Computed layer spacing and maximum atomic spin moment for sheets that contain bromine

For 9 sheets that contain bromine, the layer spacing and maximum atomic spin moment come from calculations with rVV10 in the unnamed code. The table collects them.

```json
[
  {"crystal": "FeBr2", "form": "2 layers", "layer spacing (Å)": 6.2036, "max. spin moment of an atom (μB)": 3.468},
  {"crystal": "NiBr2", "form": "2 layers", "layer spacing (Å)": 6.0778, "max. spin moment of an atom (μB)": 1.410},
  {"crystal": "CrCoS2Br2", "form": "2 layers", "layer spacing (Å)": 7.9030, "max. spin moment of an atom (μB)": 2.575},
  {"crystal": "GaNiS2Br2", "form": "2 layers", "layer spacing (Å)": 7.5694, "max. spin moment of an atom (μB)": 0.102},
  {"crystal": "MnNiBr2Cl2", "form": "2 layers", "layer spacing (Å)": 6.0758, "max. spin moment of an atom (μB)": 4.323},
  {"crystal": "CdFeBr4", "form": "2 layers", "layer spacing (Å)": 6.2076, "max. spin moment of an atom (μB)": 3.474},
  {"crystal": "CrSBr", "form": "2 layers", "layer spacing (Å)": 7.9734, "max. spin moment of an atom (μB)": 2.694},
  {"crystal": "CrCuBr4", "form": "2 layers", "layer spacing (Å)": 5.9824, "max. spin moment of an atom (μB)": 2.857},
  {"crystal": "MnFePBr", "form": "3 layers", "layer spacing (Å)": 5.8686, "max. spin moment of an atom (μB)": 2.444}
]
```

MnNiBr2Cl2 has the largest maximum atomic spin moment in the table, 4.323 μB. GaNiS2Br2 has the smallest, 0.102 μB. Here the maximum atomic spin moment and the layer spacing seem unrelated. Neither tracks the other in a clear way. The 3 crystals that contain sulfur have a mean maximum atomic spin moment of 1.790 μB. The others have a mean of 2.996 μB.